This table contains 13 crystals that contain magnesium. For each, the shear modulus and minimum optical phonon frequency were calculated with PBE+D3 in SIESTA.

```
crystal        structure  shear modulus (GPa)  min. optical phonon at Γ (cm⁻¹)
MgSnN2               R3m                 48.7                           106.73
MgGeN2               R3m                 59.1                           133.77
Mg2CdHg2S5         I-4m2                 14.3                            22.47
Mg4TeSe3           P-43m                 14.4                            64.08
MgHgS2               R3m                 14.6                            49.49
Mg3AsP              Pmm2                 29.3                           107.14
MgZnSe2              R3m                 19.3                            56.44
CaMgGe      half-Heusler                 28.1                           202.05
Mg2PI                R3m                  9.9                            52.25
MgZnPF             P-6m2                 32.6                           100.24
MgHgS2             P-4m2                 14.4                            55.71
Mg2PCl               R3m                 11.4                            76.28
MgHgI4             P-4m2                  4.9                            16.52
```

Ordering the crystals by shear modulus shows that the minimum optical phonon frequency is generally higher where the shear modulus is higher. MgHgS2 (R3m) and Mg2PCl depart from this tendency. The shear modulus of MgHgS2 (R3m) is higher (14.6 GPa against 11.4 GPa), but its minimum optical phonon frequency is lower (49.49 cm⁻¹ against 76.28 cm⁻¹). Splitting the table gives 4 crystals that contain mercury, with a mean minimum optical phonon frequency of 36.05 cm⁻¹. The other crystals average 99.89 cm⁻¹. CaMgGe shows the highest minimum optical phonon frequency in the table, 202.05 cm⁻¹. The lowest minimum optical phonon frequency, 16.52 cm⁻¹, belongs to MgHgI4.